**Density, mean nearest-neighbour distance and formation energy across a set of crystals of space group R3m**

Using SIESTA at the LDA level, we computed the density, mean nearest-neighbour distance and formation energy of 17 crystals of space group R3m. The table collects these results.

| crystal | density (g/cm³) | mean nearest-neighbour distance (Å) | formation energy (eV/atom) |
|---|---|---|---|
| NaHS | 2.004 | 1.76 | −0.860 |
| Al4As3P | 3.424 | 2.41 | −0.520 |
| Si7GeC6 | 3.452 | 1.92 | −0.098 |
| AlGa4P3N2 | 4.414 | 2.12 | −0.487 |
| Ga4As3P | 5.075 | 2.41 | −0.344 |
| Ga5As4P | 5.127 | 2.41 | −0.344 |
| HfSi6Ge3C4 | 5.129 | 2.06 | 0.077 |
| Si6Ge3PbC4 | 5.213 | 2.08 | 0.161 |
| In4As3P | 5.462 | 2.59 | −0.220 |
| Zn5Hg2TeS6 | 5.717 | 2.37 | −0.588 |
| NiS | 5.831 | 2.19 | −0.630 |
| MgZrNi2Sb2 | 7.392 | 2.56 | −0.574 |
| Bi4Te3S3 | 7.613 | 2.95 | −0.385 |
| Bi7SbTe12 | 7.943 | 3.07 | −0.210 |
| Hg2SeS | 8.016 | 2.55 | −0.268 |
| NbBiCl | 8.052 | 2.67 | −0.687 |
| Ti2Al3PtRu4 | 9.572 | 2.55 | −0.881 |

In most cases, the crystal with the larger mean nearest-neighbour distance also has the higher density. Al4As3P and HfSi6Ge3C4 go against this. The mean nearest-neighbour distance is larger for Al4As3P (2.41 Å) than for HfSi6Ge3C4 (2.06 Å), whereas the density of Al4As3P, 3.424 g/cm³, is lower than that of HfSi6Ge3C4, 5.129 g/cm³. The mean nearest-neighbour distance is largest for Bi7SbTe12, at 3.07 Å, and smallest for NaHS, at 1.76 Å. Compare In4As3P and Ti2Al3PtRu4. The mean nearest-neighbour distance hardly differs (2.59 Å against 2.55 Å), while the density differs clearly (5.462 g/cm³ against 9.572 g/cm³). With LDA, volumes are usually a little smaller than measured, so the densities are a little too high.